## Crystals that contain vanadium: volume per atom and maximum zone-centre phonon frequency without LO shift

This table presents the volume per atom and maximum zone-centre phonon frequency without LO shift of 8 crystals that contain vanadium. The values were computed with SevenNet-l3i5 using SevenNet.

| crystal | volume per atom (Å³) | max. phonon at Γ, no LO shift (cm⁻¹) |
|---|---|---|
| ZrV3Si2Ge2 (Pm) | 15.101 | 436.8 |
| VAl3N (Pm-3m) | 12.893 | 466.7 |
| Ca2ZrVS6 (P-3m1) | 23.182 | 389.7 |
| VGaC2 (P6_3mc) | 12.117 | 811.9 |
| VWN2 (Pmm2) | 9.676 | 634.2 |
| La2TiVS6 (Fm-3m) | 20.650 | 460.0 |
| Ta2NbVO10 (Pm) | 13.910 | 923.9 |
| Ti2VWSi4 (Pmm2) | 14.559 | 397.3 |

The extremes of the volume per atom in this set are Ca2ZrVS6, at 23.182 Å³, and VWN2, at 9.676 Å³, the former being the largest and the latter the smallest. As a rule, those crystals whose maximum zone-centre phonon frequency without LO shift is higher have a volume per atom that is smaller. Not every crystal fits. La2TiVS6 has a higher maximum zone-centre phonon frequency without LO shift than Ti2VWSi4 (460.0 cm⁻¹ against 397.3 cm⁻¹), but a larger volume per atom (20.650 Å³ against 14.559 Å³).